Calculations with r2SCAN in the unnamed code gave the effective electron mass, formation energy and shear modulus shown here for 14 crystals of space group Cm. Mean atomic masses are taken from the formulas, not from the calculations.

| crystal | electron mass (mₑ) | formation energy (eV/atom) | mean atomic mass (u) | shear modulus (GPa) |
|---|---|---|---|---|
| Y2SiGeO7 | 0.485 | -3.170 | 36 | 55 |
| Sc2SiGeO7 | 2.173 | -3.103 | 28 | 66 |
| In2SiGeO7 | 0.322 | -2.169 | 40 | 58 |
| Sc2AlGaN4 | 0.430 | -1.413 | 30 | 141 |
| B6PN5 | 0.442 | -0.803 | 14 | 305 |
| ZnGaCuS3 | 0.183 | -0.799 | 49 | 37 |
| AlGaInN3 | 0.183 | -0.751 | 42 | 95 |
| GaCdCuS3 | 0.144 | -0.721 | 57 | 27 |
| B6AsN5 | 0.443 | -0.606 | 17 | 266 |
| AlGaInP3 | 0.281 | -0.524 | 51 | 47 |
| AlGaInAs3 | 0.069 | -0.484 | 73 | 39 |
| AlGa3B2P6 | 0.368 | -0.365 | 37 | 74 |
| AlGaInSb3 | 0.046 | -0.241 | 96 | 29 |
| Si9Ge2Sn | 0.272 | 0.051 | 43 | 61 |

Where the shear modulus is higher, the mean atomic mass is mostly lower. An exception is AlGaInN3: its shear modulus is higher than that of Y2SiGeO7 (95 GPa against 55 GPa), but its mean atomic mass is higher (42 u against 36 u). Mean shear modulus: 215 GPa for the 3 crystals that contain boron, 60 GPa for the rest. Of all entries, B6PN5 has the highest shear modulus, 305 GPa, and GaCdCuS3 the lowest shear modulus, 27 GPa. Calculations of this kind do not show whether all of these crystals can be made. Some exist only on paper.